Here are 8 point defects in crystals that contain oxygen with their outward shift of the neighbours, defect formation energy and maximum shift of a host atom. The values were calculated with SevenNet-0+D3(BJ), using SevenNet 0.13.0.

| crystal | crystal structure | defect | mean outward shift of neighbours (Å) | defect formation energy (eV) | max. shift of a host atom (Å) |
|---|---|---|---|---|---|
| MgZnO2 | P3m1 | Zn-on-Mg antisite (site 2 of 2), cell of 32 atoms | 0.021 | 2.5 | 0.02 |
| LaOF | P4/nmm | F vacancy, cell of 23 atoms | -0.028 | 6.2 | 0.08 |
| Si3GeO8 | Cmmm | Si-on-Ge antisite, cell of 48 atoms | -0.071 | -3.1 | 0.08 |
| CaCdSi2O6 | C2/c | Cd-on-Ca antisite, cell of 40 atoms | -0.025 | 4.6 | 0.11 |
| Ba3ZrTi2O9 | Cmm2 | O vacancy (next to 1 Ti and 1 Zr), cell of 29 atoms | 0.137 | 5.6 | 0.16 |
| Zr3TiO8 | Immm | Ti-on-Zr antisite (site 1 of 2), cell of 36 atoms | -0.099 | 0.9 | 0.18 |
| LaGa2BiO6 | R3 | Ga vacancy (site 1 of 2), cell of 29 atoms | 0.181 | 6.8 | 0.39 |
| Hg2SO4 | P2/c | Hg vacancy, cell of 27 atoms | -0.057 | 1.7 | 0.47 |

- The defect formation energy and the outward shift of the neighbours mostly move together in this table, with a higher defect formation energy usually meaning a larger outward shift of the neighbours.
- Compare the F vacancy in LaOF with the Zn-on-Mg antisite in MgZnO2: the defect formation energy is 6.2 eV for the F vacancy in LaOF and 2.5 eV for the Zn-on-Mg antisite in MgZnO2, so the F vacancy in LaOF has the higher defect formation energy. Even so, its outward shift of the neighbours of -0.028 Å is smaller than the 0.021 Å of the Zn-on-Mg antisite in MgZnO2.
- Of the crystals in the table, the Ga vacancy in LaGa2BiO6 has the highest defect formation energy (6.8 eV) and the Si-on-Ge antisite in Si3GeO8 the lowest defect formation energy (-3.1 eV).